For 10 silicon vacancies, the table gives the defect formation energy, maximum shift of a host atom and outward shift of the neighbours as calculated with SevenNet-l3i5. The calculations were run in SevenNet 0.13.0.

```
crystal,crystal structure,defect,defect formation energy (eV),max. shift of a host atom (Å),mean outward shift of neighbours (Å)
Si7Ge,Pm,"Si vacancy (site 5 of 7), cell of 31 atoms",2.329,0.38,-0.3
Si3Ge7,R3m,"Si vacancy (site 3 of 3), cell of 29 atoms",1.856,0.44,-0.3
NbSiP,P4/nmm,"Si vacancy, cell of 23 atoms",1.988,0.14,0.0
ZrTi3Si8,Cm,"Si vacancy (site 4 of 6), cell of 23 atoms",1.496,0.13,0.0
TaSiC2,P3m1,"Si vacancy, cell of 35 atoms",3.815,0.44,0.4
SiGe,Cm,"Si vacancy (site 4 of 5), cell of 29 atoms",1.905,2.07,-0.6
Si14GeC,P3m1,"Si vacancy (site 2 of 14), cell of 47 atoms",2.037,0.40,-0.3
CoSi2,fluorite,"Si vacancy, cell of 47 atoms",1.858,0.50,-0.5
Si,R-3,"Si vacancy (site 1 of 2), cell of 31 atoms",1.482,1.15,-0.4
PtSi,Pnma,"Si vacancy, −2% biaxial strain in the (001) plane, cell of 31 atoms",-0.719,0.21,0.0
```

The lowest defect formation energy belongs to the Si vacancy in PtSi, at -0.719 eV. The highest belongs to the Si vacancy in TaSiC2, at 3.815 eV. In this table, the defect formation energy and the outward shift of the neighbours are not related in any clear way.